Minimum direct gap and effective electron mass of crystals that contain boron from calculation

We calculate the minimum direct gap and effective electron mass of 6 crystals that contain boron with mBJ, using VASP 6.6.1, and collect the results in the table below. All calculations use geometries relaxed beforehand with rev-vdW-DF2. You do not need a calculation for the mean atomic mass, since the formula already gives it.

| crystal | minimum direct gap (eV) | mean atomic mass (u) | electron mass (mₑ) |
|---|---|---|---|
| AlB4N5 (Cm) | 4.229 | 14.03 | 1.0 |
| AlB2N3 (Cm) | 4.179 | 15.10 | 1.1 |
| B3PN2 (Cm) | 2.777 | 15.24 | 0.5 |
| B2PN (Pmm2) | 2.227 | 16.65 | 0.8 |
| B3AsN2 (Cm) | 2.311 | 22.56 | 0.5 |
| B3SbN2 (P31m) | 2.554 | 30.37 | 0.4 |

The minimum direct gap is largest for AlB4N5, at 4.229 eV, and smallest for B2PN, at 2.227 eV. Sort the table by minimum direct gap, and the mean atomic mass mostly decreases along it. Compare B3SbN2 and B2PN: the minimum direct gap is 2.554 eV for B3SbN2 and 2.227 eV for B2PN, while the mean atomic mass is 30.37 u and 16.65 u. So B3SbN2 has the larger minimum direct gap but a higher mean atomic mass.